The following data cover 7 sheets that contain antimony. For each, the table gives the layer spacing, mean nearest-neighbour distance and interlayer binding energy, calculated with PBE+D3(BJ) in VASP.

<table>
<tr><th>crystal</th><th>form</th><th>layer spacing (Å)</th><th>mean nearest-neighbour distance (Å)</th><th>binding energy of the two layers (J/m²)</th></tr>
<tr><td>InSbTe3</td><td>parallel, Te over Sb</td><td>10.01</td><td>2.98</td><td>0.4188</td></tr>
<tr><td>ScSbTe3</td><td>parallel, Te over Sb</td><td>10.23</td><td>2.92</td><td>0.3887</td></tr>
<tr><td>Sb2Te2Se</td><td>parallel, Se over a deeper Te</td><td>9.78</td><td>2.95</td><td>0.4511</td></tr>
<tr><td>ScSbTeSe2</td><td>parallel, Te over a deeper Se</td><td>9.63</td><td>2.80</td><td>0.4242</td></tr>
<tr><td>Sb2TeSe2</td><td>turned 180°, Se over Se</td><td>9.79</td><td>2.91</td><td>0.4033</td></tr>
<tr><td>BiSbSe3</td><td>parallel, Se over a deeper Se</td><td>9.47</td><td>2.86</td><td>0.4008</td></tr>
<tr><td>BiSbTe2S</td><td>turned 180°, Te over Te</td><td>10.78</td><td>2.96</td><td>0.2409</td></tr>
</table>

The mean nearest-neighbour distance and the layer spacing tend to go together here. Where the mean nearest-neighbour distance is larger, the layer spacing is mostly larger as well. One exception is InSbTe3. Its mean nearest-neighbour distance is larger than that of ScSbTe3 (2.98 Å against 2.92 Å), yet its layer spacing is smaller (10.01 Å against 10.23 Å). The largest mean nearest-neighbour distance in the table belongs to InSbTe3 (2.98 Å). The smallest mean nearest-neighbour distance belongs to ScSbTeSe2 (2.80 Å).